## Outward shift of the neighbours, gap between filled and empty levels and defect formation energy: results for point defects in crystals that contain sulfur

This table holds outward shift of the neighbours, gap between filled and empty levels and defect formation energy for 10 point defects in crystals that contain sulfur. The calculations used PBEsol as implemented in the unnamed code.

| crystal | crystal structure | defect | mean outward shift of neighbours (Å) | gap between filled and empty levels (eV) | defect formation energy (eV) |
|---|---|---|---|---|---|
| Zn6Se5S | P3m1 | Se vacancy (site 2 of 5), cell of 35 atoms | -0.4 | 1.407 | 3.6 |
| MgS | P6_3mc | Mg vacancy (site 3 of 4), cell of 63 atoms | 0.2 | 0.330 | 3.2 |
| Li3PSe2S2 | C2 | Li vacancy (site 1 of 2), cell of 31 atoms | 0.0 | 0.278 | 3.0 |
| Cd3SeS2 | Cm | Se vacancy (site 2 of 2), cell of 35 atoms | -0.3 | 1.440 | 2.5 |
| SiS2 | I-42d | Si-on-S antisite, cell of 24 atoms | 0.0 | 0.577 | 2.5 |
| Ge2TeS | Cm | Te vacancy, −2% biaxial strain in the (100) plane, cell of 35 atoms | -0.3 | 0.000 | 2.1 |
| Pb4TeS3 | Amm2 | Te vacancy, cell of 31 atoms | -0.2 | 0.000 | 1.7 |
| Pb3Te2S | I4/mmm | Pb vacancy (next to 4 S and 2 Te), cell of 29 atoms | 0.2 | 0.000 | 1.4 |
| ScZrAgS4 | Imma | Ag vacancy, cell of 27 atoms | 0.0 | 0.000 | 1.1 |
| Zn2CdHg3Se3S3 | P31m | S-on-Se antisite, cell of 36 atoms | -0.1 | 0.126 | -0.1 |

In most cases, the crystal with the higher defect formation energy also has the larger gap between filled and empty levels. The Mg vacancy in MgS and the Se vacancy in Cd3SeS2 break the trend. With 3.2 eV, the defect formation energy of the Mg vacancy in MgS is higher than the 2.5 eV of the Se vacancy in Cd3SeS2. The gap between filled and empty levels of the Mg vacancy in MgS is smaller, though: 0.330 eV against 1.440 eV. Crystals that contain selenium (4 of them) average 0.813 eV in gap between filled and empty levels, the rest 0.151 eV. We treat the defects as neutral. Atoms are exchanged with the pure elements.